### Calculated maximum zone-centre phonon frequency without LO shift, formation energy and minimum optical phonon frequency for crystals of two elements

The table below lists the maximum zone-centre phonon frequency without LO shift, formation energy and minimum optical phonon frequency of 7 crystals of two elements, which I calculated with rev-vdW-DF2 in VASP.

| crystal | structure | max. phonon at Γ, no LO shift (cm⁻¹) | formation energy (eV/atom) | min. optical phonon at Γ (cm⁻¹) |
|---|---|---|---|---|
| Sb8Se9 | R-3m | 196.82 | -0.240 | 17.9 |
| PbO | Pmn2_1 | 408.79 | -1.221 | 51.3 |
| SnO | P4/nmm | 443.85 | -1.452 | 111.2 |
| Ga4C | P-43m | 436.36 | 0.487 | 37.6 |
| NiBr2 | CdI2 type | 200.58 | -0.603 | 104.5 |
| PdTe2 | CdI2 type | 177.29 | -0.329 | 71.1 |
| SnS | P4/nmm | 196.42 | -0.465 | 62.9 |

Of all entries, Ga4C comes out with the highest formation energy (0.487 eV/atom). The lowest formation energy is that of SnO, at -1.452 eV/atom. On the whole, the formation energy is lower where the minimum optical phonon frequency is higher. An exception is PdTe2: its minimum optical phonon frequency is higher than that of PbO (71.1 cm⁻¹ against 51.3 cm⁻¹), yet its formation energy is higher (-0.329 eV/atom against -1.221 eV/atom).